Computed net spin moment per atom, degree of spin polarisation near the Fermi level and density of states near the Fermi level of crystals of three elements

This page collects 19 crystals of three elements together with their net spin moment per atom, degree of spin polarisation near the Fermi level and density of states near the Fermi level, which we calculated with r2SCAN using VASP 6.6.1. Structure relaxation was done separately with PBEsol before the calculations shown here. The mean atomic mass is not a result of the calculations but follows directly from the chemical formula.

```json
[
  {"crystal": "SrTi3O6", "structure": "P4/mmm", "net moment per atom (μB)": 0.197, "mean atomic mass (u)": 33, "degree of spin polarisation (%)": 70.74, "DOS within 0.2 eV of the Fermi level (states/eV per atom)": 0.217},
  {"crystal": "CrGe2Se3", "structure": "Immm", "net moment per atom (μB)": 0.667, "mean atomic mass (u)": 72, "degree of spin polarisation (%)": 99.54, "DOS within 0.2 eV of the Fermi level (states/eV per atom)": 0.248},
  {"crystal": "CrNiB8", "structure": "C2/m", "net moment per atom (μB)": 0.132, "mean atomic mass (u)": 20, "degree of spin polarisation (%)": 1.54, "DOS within 0.2 eV of the Fermi level (states/eV per atom)": 0.277},
  {"crystal": "FeCoB2", "structure": "Pmc2_1", "net moment per atom (μB)": 0.281, "mean atomic mass (u)": 34, "degree of spin polarisation (%)": 47.46, "DOS within 0.2 eV of the Fermi level (states/eV per atom)": 0.348},
  {"crystal": "FeHSe2", "structure": "Cmcm", "net moment per atom (μB)": 0.342, "mean atomic mass (u)": 54, "degree of spin polarisation (%)": 24.78, "DOS within 0.2 eV of the Fermi level (states/eV per atom)": 0.363},
  {"crystal": "InFeO3", "structure": "cubic perovskite", "net moment per atom (μB)": 0.658, "mean atomic mass (u)": 44, "degree of spin polarisation (%)": 36.67, "DOS within 0.2 eV of the Fermi level (states/eV per atom)": 0.435},
  {"crystal": "TiVO4", "structure": "Cmmm", "net moment per atom (μB)": 0.167, "mean atomic mass (u)": 27, "degree of spin polarisation (%)": 100.00, "DOS within 0.2 eV of the Fermi level (states/eV per atom)": 0.447},
  {"crystal": "MnNi2Ge", "structure": "Heusler", "net moment per atom (μB)": 1.062, "mean atomic mass (u)": 61, "degree of spin polarisation (%)": 21.21, "DOS within 0.2 eV of the Fermi level (states/eV per atom)": 0.519},
  {"crystal": "CuSnF6", "structure": "R-3", "net moment per atom (μB)": 0.125, "mean atomic mass (u)": 37, "degree of spin polarisation (%)": 100.00, "DOS within 0.2 eV of the Fermi level (states/eV per atom)": 0.534},
  {"crystal": "BaVS3", "structure": "P6_3/mmc", "net moment per atom (μB)": 0.178, "mean atomic mass (u)": 57, "degree of spin polarisation (%)": 80.01, "DOS within 0.2 eV of the Fermi level (states/eV per atom)": 0.575},
  {"crystal": "Co3Cu3Pt2", "structure": "P4mm", "net moment per atom (μB)": 0.821, "mean atomic mass (u)": 95, "degree of spin polarisation (%)": 61.03, "DOS within 0.2 eV of the Fermi level (states/eV per atom)": 0.633},
  {"crystal": "Al2Co5Cu", "structure": "P3m1", "net moment per atom (μB)": 0.980, "mean atomic mass (u)": 52, "degree of spin polarisation (%)": 54.53, "DOS within 0.2 eV of the Fermi level (states/eV per atom)": 0.666},
  {"crystal": "Co2NiCu2", "structure": "P3m1", "net moment per atom (μB)": 0.852, "mean atomic mass (u)": 61, "degree of spin polarisation (%)": 60.28, "DOS within 0.2 eV of the Fermi level (states/eV per atom)": 0.702},
  {"crystal": "AlNi6Cu", "structure": "P4/mmm", "net moment per atom (μB)": 0.343, "mean atomic mass (u)": 55, "degree of spin polarisation (%)": 52.51, "DOS within 0.2 eV of the Fermi level (states/eV per atom)": 0.765},
  {"crystal": "Co3PdPt2", "structure": "P3m1", "net moment per atom (μB)": 1.121, "mean atomic mass (u)": 112, "degree of spin polarisation (%)": 61.86, "DOS within 0.2 eV of the Fermi level (states/eV per atom)": 0.830},
  {"crystal": "MnCoPd", "structure": "P-3m1", "net moment per atom (μB)": 1.896, "mean atomic mass (u)": 73, "degree of spin polarisation (%)": 48.76, "DOS within 0.2 eV of the Fermi level (states/eV per atom)": 0.845},
  {"crystal": "ErTaO4", "structure": "I-4m2", "net moment per atom (μB)": 0.500, "mean atomic mass (u)": 69, "degree of spin polarisation (%)": 100.00, "DOS within 0.2 eV of the Fermi level (states/eV per atom)": 0.880},
  {"crystal": "Al2Co3Ru3", "structure": "P-6m2", "net moment per atom (μB)": 0.922, "mean atomic mass (u)": 67, "degree of spin polarisation (%)": 27.54, "DOS within 0.2 eV of the Fermi level (states/eV per atom)": 1.167},
  {"crystal": "TmNiSb", "structure": "half-Heusler", "net moment per atom (μB)": 0.619, "mean atomic mass (u)": 116, "degree of spin polarisation (%)": 93.22, "DOS within 0.2 eV of the Fermi level (states/eV per atom)": 2.827}
]
```

The net spin moment per atom and the mean atomic mass broadly move together here, with a larger net spin moment per atom typically paired with a higher mean atomic mass. One exception to this is MnNi2Ge, which has a larger net spin moment per atom than TmNiSb (1.062 μB against 0.619 μB), yet its mean atomic mass of 61 u is lower than the 116 u of TmNiSb. Looking at the net spin moment per atom, the values span from 0.125 μB for CuSnF6 to 1.896 μB for MnCoPd.